The table lists the calculated Debye temperature and shear modulus of 15 crystals of four elements. All values were obtained with PET-OMat-S in UPET.

| crystal | structure | elastic Debye temperature (K) | shear modulus (GPa) |
|---|---|---|---|
| Na3LiBr3Cl | R3m | 135 | 3.69 |
| In2Ni3PBr | R3m | 277 | 32.90 |
| TiAlInP3 | P3m1 | 305 | 22.80 |
| Zr2ZnInNi | Cmmm | 335 | 54.02 |
| Co3Mo3Si2Sn2 | Pm | 353 | 56.42 |
| YScGa2N4 | Pm | 391 | 38.52 |
| ZrHfNiP | P2_1/m | 405 | 87.76 |
| Y4AlGa3N8 | P3m1 | 406 | 43.73 |
| GdErV2O8 | I-4m2 | 407 | 47.48 |
| TaMn6PtN2 | P4/mmm | 419 | 87.24 |
| MnFeNi4Pd2 | P4/mmm | 424 | 81.64 |
| Ta4Cr3WN8 | P-6m2 | 563 | 164.17 |
| Ti2CrSiC4 | P3m1 | 598 | 65.29 |
| HfTi3AlN3 | P-6m2 | 627 | 128.20 |
| TaW2Mo2C5 | P-6m2 | 634 | 222.77 |

Crystals with a higher Debye temperature tend to have a higher shear modulus. Compared with Co3Mo3Si2Sn2, Y4AlGa3N8 has a higher Debye temperature (406 K against 353 K) but a shear modulus that is lower (43.73 GPa against 56.42 GPa). This pair runs against the tendency.

Ti2CrSiC4 and ZrHfNiP form another exception. Of the two, Ti2CrSiC4 has the higher Debye temperature, 598 K against 405 K, but its shear modulus of 65.29 GPa is lower than the 87.76 GPa of ZrHfNiP. Of all entries, TaW2Mo2C5 has the highest shear modulus (222.77 GPa) and Na3LiBr3Cl the lowest shear modulus (3.69 GPa). HfTi3AlN3 and TaW2Mo2C5 have nearly the same Debye temperature (627 K and 634 K) but clearly different shear moduli (128.20 GPa and 222.77 GPa). A mean shear modulus of 158.06 GPa is found for the 3 crystals that contain tantalum, compared with 55.20 GPa for the rest.